The table holds 9 crystals of space group P-3m1 with their elastic constant C11, Poisson's ratio, elastic constant C12 and Young's modulus, all calculated with r2SCAN+D3(BJ) using VASP 6.6.1.

```
crystal  C11 (GPa)  Poisson's ratio  C12 (GPa)  Young's modulus (GPa)
TiSeS        136.7             0.21      28.57                     71
HfSeS        141.0             0.22      27.19                     63
Zr2Se3S      124.2             0.22      24.95                     59
ZrSi3S8      168.1             0.24      48.84                     67
Zr3SiS8      147.1             0.24      33.48                     61
SnSeS        122.6             0.24      33.38                     53
TaPtSe4      141.7             0.25      41.07                     64
K2GeF6        76.9             0.28      27.68                     52
YI            46.6             0.36      30.90                     21
```

The Young's modulus runs from 21 GPa for YI up to 71 GPa for TiSeS. As a rough rule, a higher elastic constant C11 comes with a higher Young's modulus in these crystals. Zr3SiS8 and TiSeS do not fit the trend: elastic constant C11 147.1 GPa against 136.7 GPa, yet Young's modulus 61 GPa against 71 GPa, so the Young's modulus of Zr3SiS8 is lower. Mean Young's modulus: 62 GPa over the 6 crystals that contain sulfur, 46 GPa over all others.